Below we give the minimum optical phonon frequency, volume per atom and density for 16 crystals of three elements, as calculated with MACE-MPA-0 in MACE. We derive the mean atomic mass from each formula, independently of the calculations.

```json
[
  {"crystal": "Mn3Cu2O5 (R-3m)", "min. optical phonon at Γ (cm⁻¹)": -106.9, "mean atomic mass (u)": 37.19, "volume per atom (Å³)": 10.654, "density (g/cm³)": 5.8},
  {"crystal": "HfTaO4 (P-4m2)", "min. optical phonon at Γ (cm⁻¹)": -81.4, "mean atomic mass (u)": 70.57, "volume per atom (Å³)": 10.944, "density (g/cm³)": 10.7},
  {"crystal": "Fe4Si3Ge (R3)", "min. optical phonon at Γ (cm⁻¹)": 155.7, "mean atomic mass (u)": 47.53, "volume per atom (Å³)": 11.227, "density (g/cm³)": 7.0},
  {"crystal": "Ta3GeO8 (I-42m)", "min. optical phonon at Γ (cm⁻¹)": -168.1, "mean atomic mass (u)": 61.96, "volume per atom (Å³)": 11.627, "density (g/cm³)": 8.8},
  {"crystal": "Zr2WC3 (I4/mmm)", "min. optical phonon at Γ (cm⁻¹)": 97.7, "mean atomic mass (u)": 67.05, "volume per atom (Å³)": 12.075, "density (g/cm³)": 9.2},
  {"crystal": "Al3Ni2Rh (C2/m)", "min. optical phonon at Γ (cm⁻¹)": 94.0, "mean atomic mass (u)": 50.21, "volume per atom (Å³)": 12.653, "density (g/cm³)": 6.6},
  {"crystal": "LaScO3 (Pnma)", "min. optical phonon at Γ (cm⁻¹)": 88.7, "mean atomic mass (u)": 46.37, "volume per atom (Å³)": 13.534, "density (g/cm³)": 5.7},
  {"crystal": "Mg3Zr2O7 (I4/mmm)", "min. optical phonon at Γ (cm⁻¹)": -238.8, "mean atomic mass (u)": 30.61, "volume per atom (Å³)": 13.646, "density (g/cm³)": 3.7},
  {"crystal": "CoCu5Sn2 (Pmm2)", "min. optical phonon at Γ (cm⁻¹)": 79.7, "mean atomic mass (u)": 76.76, "volume per atom (Å³)": 14.067, "density (g/cm³)": 9.1},
  {"crystal": "Sr3Ni2O5 (Immm)", "min. optical phonon at Γ (cm⁻¹)": 66.0, "mean atomic mass (u)": 46.02, "volume per atom (Å³)": 14.501, "density (g/cm³)": 5.3},
  {"crystal": "VPd4Si (Pmmn)", "min. optical phonon at Γ (cm⁻¹)": -67.1, "mean atomic mass (u)": 84.12, "volume per atom (Å³)": 14.632, "density (g/cm³)": 9.5},
  {"crystal": "Ta2AlGa (Cmmm)", "min. optical phonon at Γ (cm⁻¹)": 47.8, "mean atomic mass (u)": 114.65, "volume per atom (Å³)": 16.649, "density (g/cm³)": 11.4},
  {"crystal": "CdSn3O4 (P4/mmm)", "min. optical phonon at Γ (cm⁻¹)": -282.1, "mean atomic mass (u)": 66.57, "volume per atom (Å³)": 16.696, "density (g/cm³)": 6.6},
  {"crystal": "Al6CuPt2 (I4/mmm)", "min. optical phonon at Γ (cm⁻¹)": 82.7, "mean atomic mass (u)": 68.40, "volume per atom (Å³)": 16.970, "density (g/cm³)": 6.7},
  {"crystal": "Ga2NiAg (Amm2)", "min. optical phonon at Γ (cm⁻¹)": 39.0, "mean atomic mass (u)": 76.50, "volume per atom (Å³)": 17.142, "density (g/cm³)": 7.4},
  {"crystal": "Li3LaMn2 (P6/mmm)", "min. optical phonon at Γ (cm⁻¹)": 82.7, "mean atomic mass (u)": 44.93, "volume per atom (Å³)": 18.904, "density (g/cm³)": 3.9}
]
```

The table spans minimum optical phonon frequency values between -282.1 cm⁻¹, for CdSn3O4, and 155.7 cm⁻¹, for Fe4Si3Ge. No systematic connection between volume per atom and minimum optical phonon frequency appears in these data. Ta2AlGa and CdSn3O4 show that a similar volume per atom (16.649 Å³, 16.696 Å³) does not imply a similar minimum optical phonon frequency (47.8 cm⁻¹, -282.1 cm⁻¹). We split the table into the 7 crystals that contain oxygen and the others. Their mean minimum optical phonon frequency is -103.2 cm⁻¹ and 68.0 cm⁻¹, respectively.

The table reports imaginary frequencies with a minus sign. A structure with such a frequency is not stable in the form we consider.